Computed maximum zone-centre phonon frequency without LO shift and minimum optical phonon frequency for crystals of two elements

For 8 crystals of two elements, the maximum zone-centre phonon frequency without LO shift and minimum optical phonon frequency were calculated with PET-OMat-S using UPET 0.3.1. The results are tabulated below.

```json
[
  {"crystal": "Au4Pd", "structure": "C2/m", "max. phonon at Γ, no LO shift (cm⁻¹)": 156.9, "min. optical phonon at Γ (cm⁻¹)": 67.73},
  {"crystal": "In3Ni2", "structure": "P-3m1", "max. phonon at Γ, no LO shift (cm⁻¹)": 208.9, "min. optical phonon at Γ (cm⁻¹)": 102.34},
  {"crystal": "ZnPt", "structure": "WC type", "max. phonon at Γ, no LO shift (cm⁻¹)": 217.9, "min. optical phonon at Γ (cm⁻¹)": 108.58},
  {"crystal": "NiCu7", "structure": "C2/m", "max. phonon at Γ, no LO shift (cm⁻¹)": 260.7, "min. optical phonon at Γ (cm⁻¹)": 119.11},
  {"crystal": "AlCu", "structure": "WC type", "max. phonon at Γ, no LO shift (cm⁻¹)": 305.2, "min. optical phonon at Γ (cm⁻¹)": 164.71},
  {"crystal": "Ni3Ag", "structure": "Fm-3m", "max. phonon at Γ, no LO shift (cm⁻¹)": 233.2, "min. optical phonon at Γ (cm⁻¹)": 165.81},
  {"crystal": "CoNi3", "structure": "P4/mmm", "max. phonon at Γ, no LO shift (cm⁻¹)": 249.5, "min. optical phonon at Γ (cm⁻¹)": 203.15},
  {"crystal": "MoN", "structure": "WC type", "max. phonon at Γ, no LO shift (cm⁻¹)": 427.8, "min. optical phonon at Γ (cm⁻¹)": 372.26}
]
```

A higher minimum optical phonon frequency tended to go with a higher maximum zone-centre phonon frequency without LO shift in this table. Against this tendency, the maximum zone-centre phonon frequency without LO shift of Ni3Ag (233.2 cm⁻¹) was lower than that of NiCu7 (260.7 cm⁻¹), even though Ni3Ag had the higher minimum optical phonon frequency (165.81 cm⁻¹ against 119.11 cm⁻¹). The highest minimum optical phonon frequency in the table was found for MoN, at 372.26 cm⁻¹. The lowest minimum optical phonon frequency was that of Au4Pd, at 67.73 cm⁻¹.